Exercise: density of states near the Fermi level and Fermi velocity for crystals that contain rhodium

This exercise uses 6 crystals that contain rhodium. Their density of states near the Fermi level and Fermi velocity come from calculations with WC in Elk. Structure relaxation was done earlier, with PBE. The mean atomic mass is not a calculated result. It follows from the formula.

```json
[
  {"crystal": "Rh3Ge", "structure": "Cu3Au type", "DOS within 0.2 eV of the Fermi level (states/eV per atom)": 1.254, "mean Fermi velocity (×10⁵ m/s)": 2.374, "mean atomic mass (u)": 95.3},
  {"crystal": "CuRh3", "structure": "Pmmm", "DOS within 0.2 eV of the Fermi level (states/eV per atom)": 1.352, "mean Fermi velocity (×10⁵ m/s)": 2.719, "mean atomic mass (u)": 93.1},
  {"crystal": "HfRh3", "structure": "Cu3Au type", "DOS within 0.2 eV of the Fermi level (states/eV per atom)": 0.923, "mean Fermi velocity (×10⁵ m/s)": 4.137, "mean atomic mass (u)": 121.8},
  {"crystal": "Al2NiRh", "structure": "P4/mmm", "DOS within 0.2 eV of the Fermi level (states/eV per atom)": 0.440, "mean Fermi velocity (×10⁵ m/s)": 4.497, "mean atomic mass (u)": 53.9},
  {"crystal": "RhRu3", "structure": "P-6m2", "DOS within 0.2 eV of the Fermi level (states/eV per atom)": 0.896, "mean Fermi velocity (×10⁵ m/s)": 5.203, "mean atomic mass (u)": 101.5},
  {"crystal": "AlRh", "structure": "CsCl type", "DOS within 0.2 eV of the Fermi level (states/eV per atom)": 0.289, "mean Fermi velocity (×10⁵ m/s)": 5.459, "mean atomic mass (u)": 64.9}
]
```

The Fermi velocity and the density of states near the Fermi level mostly move in opposite ways. A crystal with a higher Fermi velocity usually has a lower density of states near the Fermi level. Not every pair follows the trend. Take CuRh3 and Rh3Ge, with a Fermi velocity of 2.719 ×10⁵ m/s and 2.374 ×10⁵ m/s. The density of states near the Fermi level values are 1.352 states/eV per atom and 1.254 states/eV per atom. So the density of states near the Fermi level of CuRh3 is higher, against the trend. The Fermi velocity ranges from 2.374 ×10⁵ m/s for Rh3Ge to 5.459 ×10⁵ m/s for AlRh.